**Calculated elastic constant C44 and elastic constant C11 of crystals of space group I-4m2**

We report here the elastic constant C44 and elastic constant C11 of 11 crystals of space group I-4m2, as calculated at the SevenNet-l3i5 level in SevenNet 0.13.0. The column for mean atomic mass requires no calculation, since it is fixed by the formula of each crystal. Not all of the crystals listed need be obtainable in practice. Calculations such as these do not address that question, and some of the structures exist only on paper.

```
crystal    C44 (GPa)  mean atomic mass (u)  C11 (GPa)
ZrHf2TiN4      99.62                    69     492.99
Zr2HfNbN4      79.05                    64     486.46
YTaSi2O8       83.25                    38     378.78
LuNbSi2O8      85.26                    38     377.60
AlCoNiCu       98.75                    52     241.32
GdNiRuSi2      56.41                    75     205.49
SrCoNiAs2      27.47                    71     141.32
Al5In2P7       48.84                    42     133.50
Zn5TeS4        31.92                    58      99.70
Al3SbAs2       32.97                    59      98.76
Al5Sb3As2      25.91                    65      83.66
```

Of the crystals considered, ZrHf2TiN4 has the highest elastic constant C44, at 99.62 GPa, whereas Al5Sb3As2, at 25.91 GPa, has the lowest. Crystals with a higher elastic constant C44 generally have a higher elastic constant C11 as well. This tendency is not without exceptions. AlCoNiCu has a higher elastic constant C44 than Zr2HfNbN4 (98.75 GPa against 79.05 GPa), yet its elastic constant C11 is lower (241.32 GPa against 486.46 GPa).